# The maximum atomic spin moment and volume per atom of crystals that contain zinc

This table gives the maximum atomic spin moment and volume per atom for 11 crystals that contain zinc. The values come from calculations with PBEsol, done in GPAW.

```
crystal           max. spin moment of an atom (μB)  volume per atom (Å³)
ZnCo5O8 (F-43m)                                2.2                 9.256
ZnCo (CsCl type)                               0.7                11.393
ZnCuO2 (P-4m2)                                 0.5                11.543
Mn3Zn (I4/mmm)                                 2.3                11.813
VZnF5 (C2/c)                                   1.8                12.457
TaMn3Zn4 (Cmmm)                                2.9                13.454
Zn2Cr3Au (P-3m1)                               3.0                14.659
Zn2CrGe2 (Imm2)                                1.9                16.109
MnZnS2 (P-3m1)                                 4.1                16.200
MnZnTe2 (P4/mmm)                               3.8                22.443
MnZnTe2 (Cm)                                   3.9                28.375
```

The maximum atomic spin moment ranges from 0.5 μB for ZnCuO2 to 4.1 μB for MnZnS2. As a tendency, the maximum atomic spin moment is larger in crystals whose volume per atom is larger. This does not hold for every pair. ZnCuO2 does not fit the pattern when set beside ZnCo5O8. Its volume per atom is larger (11.543 Å³ against 9.256 Å³). Its maximum atomic spin moment is smaller (0.5 μB against 2.2 μB). The same holds for Zn2CrGe2 and Mn3Zn. The volume per atom of Zn2CrGe2 is 16.109 Å³, and that of Mn3Zn is 11.813 Å³. So Zn2CrGe2 has the larger volume per atom. But the maximum atomic spin moment of Zn2CrGe2 is smaller, with 1.9 μB against 2.3 μB.